Nitrogen-doped crystals and their substitution energy and distance to the site's neighbours

Calculations with PET-OMat-S in UPET provided the substitution energy and distance to the site's neighbours for the 16 nitrogen-doped crystals in the following table.

\begin{tabular}{lrrrr}
\hline
crystal & crystal structure & defect & substitution energy (eV) & mean distance to neighbours (Å) \\
\hline
Si7Ge & R3m & N-doped, cell of 32 atoms & 1.216 & 2.05 \\
CaC2 & C2/m & N-doped, cell of 24 atoms & -1.638 & 1.19 \\
In2FeS4 & spinel & N-doped, cell of 28 atoms & 2.021 & 1.95 \\
PaSO & half-Heusler & N-doped, cell of 24 atoms & -3.398 & 2.25 \\
TiMoC2 & R-3m & N-doped, cell of 28 atoms & -1.188 & 2.23 \\
SiGe & Imm2 & N-doped, −1\% biaxial strain in the (001) plane, cell of 32 atoms & 0.562 & 2.22 \\
Ga3As2P & Cm & N-doped, cell of 36 atoms & 1.107 & 2.08 \\
Si5Ge2SnC4 & P3m1 & N-doped, cell of 36 atoms & 0.009 & 2.03 \\
SiC & wurtzite & N-doped, cell of 36 atoms & -1.099 & 1.92 \\
C & – & N-doped, sheet, cell of 32 atoms & 0.248 & 1.41 \\
Zn2CdS3 & R3 & N-doped, cell of 24 atoms & 3.009 & 2.04 \\
Si4GeSnC4 & P3m1 & N-doped, cell of 30 atoms & 0.259 & 2.00 \\
Si5GeC6 & P3m1 & N-doped, cell of 48 atoms & -1.020 & 1.93 \\
Zr5Al2C3 & R-3m & N-doped, cell of 30 atoms & -1.864 & 2.31 \\
Zr3HfSi4S4 & I4mm & N-doped, cell of 24 atoms & 1.823 & 2.53 \\
KY2CuS4 & Cmcm & N-doped, cell of 32 atoms & 3.210 & 2.50 \\
\hline
\end{tabular}

For substitution energy, the extremes are N-doped KY2CuS4 with 3.210 eV and N-doped PaSO with −3.398 eV. In this set of crystals, the distance to the site's neighbours does not follow the substitution energy in any clear way. Taking only the 8 crystals that contain carbon, the mean substitution energy comes to −0.787 eV. The remaining crystals give 1.194 eV. All defects here carry no charge. Their energies refer to atoms exchanged with the pure elements.